The following values of the density of states near the Fermi level and distance to the site's neighbours refer to 11 point defects in crystals that contain hafnium and were obtained from r2SCAN calculations performed with the unnamed code.

```json
[
  {"crystal": "ZrHfNbN3", "crystal structure": "Imm2", "defect": "11.1% Ta", "DOS within 0.4 eV of the Fermi level (states/eV per atom)": 0.31, "mean distance to neighbours (Å)": 2.21},
  {"crystal": "Hf5TiN6", "crystal structure": "P-3m1", "defect": "16.7% C", "DOS within 0.4 eV of the Fermi level (states/eV per atom)": 0.29, "mean distance to neighbours (Å)": 2.21},
  {"crystal": "HfN", "crystal structure": "rock salt", "defect": "12.5% Cd", "DOS within 0.4 eV of the Fermi level (states/eV per atom)": 0.27, "mean distance to neighbours (Å)": 2.35},
  {"crystal": "Hf2TaNbC4", "crystal structure": "C2/m", "defect": "25% Y", "DOS within 0.4 eV of the Fermi level (states/eV per atom)": 0.26, "mean distance to neighbours (Å)": 2.41},
  {"crystal": "ZrHf5TiN7", "crystal structure": "R3m", "defect": "6.67% Bi", "DOS within 0.4 eV of the Fermi level (states/eV per atom)": 0.31, "mean distance to neighbours (Å)": 2.46},
  {"crystal": "Hf2CN", "crystal structure": "P-3m1", "defect": "Bi-doped, cell of 36 atoms", "DOS within 0.4 eV of the Fermi level (states/eV per atom)": 0.28, "mean distance to neighbours (Å)": 2.48},
  {"crystal": "HfZn2", "crystal structure": "cubic Laves", "defect": "6.25% Cu", "DOS within 0.4 eV of the Fermi level (states/eV per atom)": 0.89, "mean distance to neighbours (Å)": 2.54},
  {"crystal": "Hf3Si2", "crystal structure": "P4/mbm", "defect": "Sn-doped, cell of 30 atoms", "DOS within 0.4 eV of the Fermi level (states/eV per atom)": 0.62, "mean distance to neighbours (Å)": 2.84},
  {"crystal": "Hf2Cu", "crystal structure": "I4/mmm", "defect": "25% Zr, −0.8% biaxial strain in the (001) plane", "DOS within 0.4 eV of the Fermi level (states/eV per atom)": 0.54, "mean distance to neighbours (Å)": 3.01},
  {"crystal": "HfSn2", "crystal structure": "P6_222", "defect": "16.7% Ti", "DOS within 0.4 eV of the Fermi level (states/eV per atom)": 0.41, "mean distance to neighbours (Å)": 3.08},
  {"crystal": "YZrHf2", "crystal structure": "Pmm2", "defect": "25% W", "DOS within 0.4 eV of the Fermi level (states/eV per atom)": 1.09, "mean distance to neighbours (Å)": 3.19}
]
```

Crystals with a larger distance to the site's neighbours tend, on the whole, to have a higher density of states near the Fermi level as well. The tendency does not hold for HfSn2 with 16.7% Ti and HfZn2 with 6.25% Cu. With a distance to the site's neighbours of 3.08 Å, HfSn2 with 16.7% Ti exceeds HfZn2 with 6.25% Cu (2.54 Å) in this respect, but its density of states near the Fermi level of 0.41 states/eV per atom is lower than that of HfZn2 with 6.25% Cu, which is 0.89 states/eV per atom.

The same departure is seen for Hf2TaNbC4 with 25% Y relative to ZrHfNbN3 with 11.1% Ta: with 2.41 Å against 2.21 Å, Hf2TaNbC4 with 25% Y has the larger distance to the site's neighbours, and yet its density of states near the Fermi level (0.26 states/eV per atom) is lower than that of ZrHfNbN3 with 11.1% Ta (0.31 states/eV per atom). Separating the 5 crystals that contain nitrogen from the others gives mean density of states near the Fermi level values of 0.29 states/eV per atom and 0.64 states/eV per atom respectively.